# Computed volume per atom and minimum direct gap of some crystals that contain titanium

The table below lists the volume per atom and minimum direct gap of 16 crystals that contain titanium, as calculated with PBE+D3(BJ) in the unnamed code. Unlike the other columns, the mean atomic mass was not calculated but taken from the formula.

\begin{tabular}{lrrrr}
\hline
crystal & structure & volume per atom (Å³) & minimum direct gap (eV) & mean atomic mass (u) \\
\hline
LiLaTiO4 & P4/nmm & 12.15 & 2.5 & 37 \\
Ti4BrN4Cl3 & Fmm2 & 16.99 & 0.6 & 36 \\
TiPtS4 & P2/m & 18.23 & 0.4 & 62 \\
NaTi2HO5 & Cm & 11.38 & 0.3 & 22 \\
Zr3TiSe8 & Pmm2 & 24.96 & 0.5 & 79 \\
TiS3 & P2\_1/m & 17.81 & 0.3 & 36 \\
ZrHf2TiS8 & P2/m & 20.87 & 0.5 & 63 \\
Zr2TiSnN4Cl4 & Fmm2 & 18.98 & 1.3 & 46 \\
TiO2 & I4\_1/amd & 11.44 & 2.5 & 27 \\
HfTi2GeO8 & Pmm2 & 11.31 & 2.3 & 40 \\
TiSnS4 & P-3m1 & 20.49 & 0.5 & 49 \\
Ti2Cd2P3Cl3 & C2/m & 20.36 & 0.6 & 52 \\
TiPbN2 & P3m1 & 17.06 & 0.5 & 71 \\
TiO2 & P4\_2/mnm & 10.46 & 1.9 & 27 \\
TiSn3SeS7 & Cm & 22.12 & 0.4 & 59 \\
TiSn2SeS5 & P3m1 & 21.69 & 0.2 & 58 \\
\hline
\end{tabular}

The volume per atom ranges from 10.46 Å³ for TiO2 (P4_2/mnm) to 24.96 Å³ for Zr3TiSe8. As a rule, though not always, the crystals whose mean atomic mass is higher are also those whose volume per atom is larger. An exception is TiPbN2: its mean atomic mass is higher than that of TiSnS4 (71 u against 49 u), yet its volume per atom is smaller (17.06 Å³ against 20.49 Å³).